## Minimum direct gap, elastic constant C33 and bulk modulus for a set of crystals that contain antimony

The following table gathers 10 crystals that contain antimony, together with their minimum direct gap, elastic constant C33 and bulk modulus as calculated at the PBEsol level in GPAW 26.7.0. The mean atomic mass is included for comparison. It follows from the formula rather than from any calculation.

| crystal | structure | mean atomic mass (u) | minimum direct gap (eV) | C33 (GPa) | bulk modulus (GPa) |
|---|---|---|---|---|---|
| Cs2Mg2SbP | P4mm | 77.9 | 0.99 | 26 | 21.0 |
| AlSbO4 | I-4 | 35.5 | 3.32 | 31 | 16.6 |
| Rb2Ca2SbAs | P4mm | 74.6 | 1.49 | 33 | 20.7 |
| CaLiSb | P4/nmm | 56.3 | 0.79 | 52 | 39.2 |
| K2Be2SbAs | P-6m2 | 48.8 | 0.65 | 53 | 37.2 |
| SrCdSbF | P4/nmm | 85.2 | 0.73 | 56 | 47.6 |
| Ba4Sb2O | I4/mmm | 115.5 | 0.53 | 64 | 37.6 |
| Al4Sb3As | I-42m | 68.5 | 1.00 | 87 | 58.1 |
| Al4SbAs3 | I-42m | 56.8 | 1.04 | 99 | 66.9 |
| AlInSbP | R3m | 73.6 | 0.16 | 114 | 59.8 |

Of all the crystals here, AlInSbP has the highest elastic constant C33 (114 GPa), while Cs2Mg2SbP has the lowest (26 GPa). If you plot the bulk modulus against the elastic constant C33, most points follow a rising trend, so a higher elastic constant C33 usually means a higher bulk modulus. You can see an exception in AlSbO4 and Cs2Mg2SbP: AlSbO4 has the higher elastic constant C33 of the two, 31 GPa compared with 26 GPa, and still its bulk modulus (16.6 GPa) is lower than that of Cs2Mg2SbP (21.0 GPa). If we split the table into the 4 crystals that contain aluminium and the remaining ones, the mean elastic constant C33 is 83 GPa for the first group and 47 GPa for the second. These results do not establish that every crystal listed can be made, and some of them exist only on paper.